The following values of work function, band gap and surface energy were obtained from PBE calculations in Quantum ESPRESSO for 13 films that contain tellurium.

| crystal | crystal structure | film | work function (eV) | band gap (eV) | surface energy (J/m²) |
|---|---|---|---|---|---|
| PtTeSe(11-20) | P3m1 | 7.9 Å | 4.93 | 0.0 | 0.78 |
| Pd2TeSe(11-20) | P-6m2 | 8.1 Å | 4.90 | 0.0 | 0.45 |
| NbTe2(010) | C2/m | 3.6 Å | 4.87 | 0.0 | 0.42 |
| Ti3Te4(001) | C2/m | 6.2 Å | 4.75 | 0.0 | 0.63 |
| CoNiTe4(10-10) | P-3m1 | 10.0 Å | 4.73 | 0.0 | 0.54 |
| NiTe2(10-10) | CdI2 type | 13.3 Å | 4.72 | 0.0 | 0.44 |
| MnTe2(001) | Pa-3 | 13.4 Å | 4.69 | 0.0 | 0.31 |
| Sb2Te2Se(010) | Cm | 6.3 Å | 4.62 | 0.0 | 0.34 |
| PdTe2(001) | Pa-3 | 10.2 Å | 4.56 | 0.0 | 0.26 |
| CoTe(11-20) | NiAs type | 7.9 Å | 4.56 | 0.0 | 0.54 |
| InTe(001) | rock salt | 12.6 Å | 4.46 | 0.0 | 0.15 |
| Nb3Te4(0001) | P6_3/m | 3.6 Å | 4.32 | 0.0 | 0.43 |
| Bi4Te3(11-20) | R-3m | 4.4 Å | 4.00 | 0.0 | 0.25 |

As a general tendency, the surface energy is higher where the work function is larger. One exception concerns NbTe2(010) and CoTe(11-20). The work function is larger for NbTe2(010) (4.87 eV) than for CoTe(11-20) (4.56 eV), while the surface energy of NbTe2(010), at 0.42 J/m², is lower than that of CoTe(11-20), at 0.54 J/m².

Of all crystals listed, PtTeSe(11-20) has the highest surface energy (0.78 J/m²), while InTe(001) has the lowest (0.15 J/m²). Although the work function of PtTeSe(11-20) (4.93 eV) is close to that of Pd2TeSe(11-20) (4.90 eV), their surface energy differs clearly: 0.78 J/m² against 0.45 J/m².